Results for crystals of four elements: density and mean nearest-neighbour distance

We ran PET-OMat-S calculations in UPET for 16 crystals of four elements, and the table gives their density and mean nearest-neighbour distance. The column for mean atomic mass is taken from the formula, not from the calculations.

```
crystal      structure  density (g/cm³)  mean atomic mass (u)  mean nearest-neighbour distance (Å)
Co2Ag2SiGe3         Pm              7.7                    72                                 2.41
AlGaIn2N4         Ama2              5.9                    48                                 1.97
TlMo2BiO6         Pmm2              8.3                    70                                 2.15
KLi2PS4          I-42m              2.0                    27                                 2.32
Sc2GaIn2N5         R3m              6.5                    46                                 2.25
Al2GaInP4         P3m1              3.4                    45                                 2.41
Ta2W3CN4          P3m1             15.3                    98                                 2.20
ZrHfCr2N4         P2/m              8.7                    54                                 2.15
Zn3TeSeS          Imm2              4.9                    72                                 2.48
HfTaNb2N4        P-6m2             11.3                    75                                 2.22
ScCuTeS           Pmm2              5.0                    67                                 2.47
Ni2PtIrSi2        P3m1             11.6                    93                                 2.35
LaIr3SiGe       P6/mmm             12.9                   136                                 2.60
AlCo2SiGe2       P-4m2              6.1                    53                                 2.41
ScMn6Ge2Sn4     P6/mmm              7.8                    77                                 2.62
Nb2CrMoN2         P4mm              8.3                    60                                 2.12
```

No crystal here exceeds the density of Ta2W3CN4, which is 15.3 g/cm³, and none falls below that of KLi2PS4, which is 2.0 g/cm³. The density and the mean atomic mass tend to rise together: a higher density usually comes with a higher mean atomic mass.

The tendency does not hold for ZrHfCr2N4 and Zn3TeSeS. The density of ZrHfCr2N4 is higher, at 8.7 g/cm³ against 4.9 g/cm³, but its mean atomic mass is lower: 54 u against 72 u. Density is mean atomic mass over volume per atom, so the larger volume per atom of Zn3TeSeS (24.31 Å³ against 10.31 Å³ for ZrHfCr2N4) makes it less dense than ZrHfCr2N4 despite its heavier atoms. For the 3 crystals that contain sulfur, the mean density is 4.0 g/cm³. For all other crystals it is 8.8 g/cm³.